For 19 crystals of space group P31m, the Young's modulus, Debye temperature and lattice parameter a were calculated with Stillinger-Weber using LAMMPS, and the results are collected in the table below.

```
crystal,Young's modulus (GPa),elastic Debye temperature (K),a (Å)
Zn6Cd6TeSe2S9,95.7,321.8,7.0306
Zn6Cd6Te2SeS9,95.4,317.0,7.0776
Cd12TeSe2S9,91.3,299.1,7.2495
Cd5HgSeS5,91.4,291.1,7.1981
Cd12Te2SeS9,87.4,289.1,7.2825
Zn3Cd3TeSe3S2,86.7,286.6,7.1794
Cd5HgSe6,73.5,237.0,7.4164
Cd6Te3SeS2,65.2,228.9,7.5611
Cd6Te3Se2S,63.9,222.7,7.6128
CdHg5S6,70.8,219.3,7.1702
Cd3Hg3TeSe2S3,67.1,216.6,7.3824
Zn3Cd2HgTe3Se3,59.7,210.5,7.3641
Zn3Hg3Te2Se3S,62.6,207.1,7.3067
Cd3Hg3Te2SeS3,60.1,201.8,7.4622
Zn3CdHg2Te3Se3,55.4,195.2,7.3384
Cd5HgTe6,49.5,179.3,7.9300
CdHg5Se6,54.6,178.0,7.4443
ZnHg8Te6S3,46.1,159.6,7.5859
CdHg5Te6,40.9,145.6,7.9156
```

In most cases, a larger lattice parameter a is accompanied by a lower Young's modulus. The tendency does not hold for Cd6Te3SeS2 and Zn3CdHg2Te3Se3. The lattice parameter a is 7.5611 Å for Cd6Te3SeS2 and 7.3384 Å for Zn3CdHg2Te3Se3, but the Young's modulus of Cd6Te3SeS2, 65.2 GPa, is higher than the 55.4 GPa of Zn3CdHg2Te3Se3.